**Crystals of space group I4mm that contain tin: elastic constant C11 and formation energy**

The table below lists the elastic constant C11 and formation energy of 8 crystals of space group I4mm that contain tin, all calculated with PET-OMat-S in UPET 0.3.1.

```
crystal     C11 (GPa)  formation energy (eV/atom)
LaNi2SiSn         151                       -0.63
Cu2AuPdSn2        117                       -0.18
GaNiSn             72                       -0.03
LaRhSn3           111                       -0.66
GaAuSn             63                       -0.06
Cu2Au2SnSb        115                       -0.07
InCuSn             84                        0.08
CeCo2GeSn         133                       -0.41
```

The formation energy runs from -0.66 eV/atom for LaRhSn3 up to 0.08 eV/atom for InCuSn. Crystals with a higher formation energy mostly have a lower elastic constant C11, though not in every case.

This does not hold for Cu2AuPdSn2 and LaRhSn3, though: the formation energy of Cu2AuPdSn2 is higher (-0.18 eV/atom compared with -0.66 eV/atom), yet its elastic constant C11 is higher than that of LaRhSn3 (117 GPa compared with 111 GPa). 3 of the crystals contain copper. Their formation energy averages -0.06 eV/atom, while the others come to -0.36 eV/atom.